## Computed band gap and volume per atom for a set of crystals of space group R3m that contain selenium

The data set covers 9 crystals of space group R3m that contain selenium. For each of them the band gap and volume per atom were calculated in CP2K with optB88-vdW, and the results are listed in the table.

| crystal | band gap (eV) | volume per atom (Å³) |
|---|---|---|
| BiSbTe2Se | 0.2 | 33.7 |
| ZnCdTeSe | 0.5 | 30.0 |
| GeSnTeSe | 0.6 | 29.7 |
| HgSnTeSe | 0.0 | 29.2 |
| CuSbSe2 | 0.0 | 27.0 |
| Ga2TeSe2 | 0.0 | 24.8 |
| Al2TeSe2 | 0.0 | 24.3 |
| NbSe2 | 0.0 | 23.0 |
| NbSeS | 0.0 | 21.4 |

- Looking at the volume per atom and the band gap side by side, the two tend to increase together: a larger volume per atom mostly comes with a larger band gap.
- One departure from this trend is BiSbTe2Se: its volume per atom of 33.7 Å³ is larger than that of GeSnTeSe (29.7 Å³), yet its band gap, 0.2 eV, is smaller than the 0.6 eV of GeSnTeSe.
- Taken together, the 6 crystals in the table that contain tellurium reach a mean volume per atom of 28.6 Å³, while the others average 23.8 Å³.